### Calculated defect formation energy, outward shift of the neighbours and maximum shift of a host atom across point defects in crystals that contain oxygen

The table lists 13 point defects in crystals that contain oxygen. For each one it gives the defect formation energy, outward shift of the neighbours and maximum shift of a host atom. All values were calculated with r2SCAN in the unnamed code.

| crystal | crystal structure | defect | defect formation energy (eV) | mean outward shift of neighbours (Å) | max. shift of a host atom (Å) |
|---|---|---|---|---|---|
| InCu7O4 | C2/m | O vacancy (3-fold site), cell of 23 atoms | 2.52 | -0.237 | 0.5 |
| Ga3InO6 | Cm | O vacancy (site 2 of 6), cell of 29 atoms | 4.46 | -0.191 | 0.2 |
| Ti2ZnCdO6 | R3 | Zn-on-Cd antisite, cell of 40 atoms | -0.40 | -0.109 | 0.2 |
| Cu2O | Pn-3m | Cu vacancy, cell of 23 atoms | -0.07 | -0.105 | 0.1 |
| GaAgO2 | P3m1 | Ag vacancy, cell of 35 atoms | 1.13 | -0.044 | 0.1 |
| K2RuMoO6 | P4/mmm | K vacancy, cell of 29 atoms | 3.45 | 0.001 | 0.0 |
| ZrHfO4 | Pmmn | Zr-on-Hf antisite, cell of 48 atoms | 0.10 | 0.011 | 0.0 |
| Zn3CdO4 | P3m1 | Cd vacancy (site 2 of 2), cell of 47 atoms | 5.00 | 0.029 | 0.2 |
| MgTiO3 | – | Mg-on-Ti antisite, sheet, cell of 30 atoms | 7.17 | 0.095 | 0.3 |
| TaNbO5 | Immm | O vacancy (site 1 of 5), cell of 41 atoms | 5.50 | 0.104 | 0.3 |
| ZnGa2O4 | spinel | Zn vacancy, cell of 27 atoms | 6.94 | 0.115 | 0.1 |
| ZnO | R3m | Zn vacancy (site 1 of 4), cell of 31 atoms | 2.74 | 0.178 | 0.2 |
| MgZnO2 | R3m | Mg vacancy, cell of 27 atoms | 9.02 | 0.216 | 0.2 |

As a rule, the outward shift of the neighbours goes up with the defect formation energy. It is a tendency, not a law. Not every crystal fits. The O vacancy in Ga3InO6 has a higher defect formation energy than the Zr-on-Hf antisite in ZrHfO4, 4.46 eV against 0.10 eV. Yet its outward shift of the neighbours is smaller, -0.191 Å against 0.011 Å. The same happens with the O vacancy in InCu7O4 and the Cu vacancy in Cu2O. Of the two, the O vacancy in InCu7O4 has the higher defect formation energy (2.52 eV against -0.07 eV). Its outward shift of the neighbours, though, is smaller: -0.237 Å against -0.105 Å. The defect formation energy ranges from -0.40 eV for the Zn-on-Cd antisite in Ti2ZnCdO6 up to 9.02 eV for the Mg vacancy in MgZnO2.

Two points about the defects. They are neutral, and their energies are for atoms exchanged with the pure elements.